# Results for crystals of the Cu3Au type: Fermi velocity and maximum atomic spin moment

This report covers 10 crystals of the Cu3Au type. For each of them I calculated the Fermi velocity and maximum atomic spin moment with WC in GPAW 26.7.0, and the table gives the values.

| crystal | mean Fermi velocity (×10⁵ m/s) | max. spin moment of an atom (μB) |
|---|---|---|
| Ni3Au | 2.21 | 0.6 |
| Ni3Pt | 2.57 | 0.7 |
| Mn3Ge | 1.84 | 1.6 |
| Fe3Ni | 2.59 | 1.8 |
| Fe3Ge | 2.40 | 2.1 |
| MnCu3 | 3.21 | 3.5 |
| MnPt3 | 3.83 | 3.6 |
| MnPd3 | 3.09 | 3.7 |
| MnAg3 | 5.20 | 3.9 |
| MnAu3 | 5.80 | 4.0 |

I see a general tendency for a higher Fermi velocity to go with a larger maximum atomic spin moment. I note an exception in Ni3Au compared with Mn3Ge: its Fermi velocity is higher (2.21 ×10⁵ m/s versus 1.84 ×10⁵ m/s), while its maximum atomic spin moment is smaller (0.6 μB versus 1.6 μB). The Fermi velocity grows steadily along MnCu3 3.21 ×10⁵ m/s, MnAg3 5.20 ×10⁵ m/s, MnAu3 5.80 ×10⁵ m/s, where one element is replaced by the next one down its group.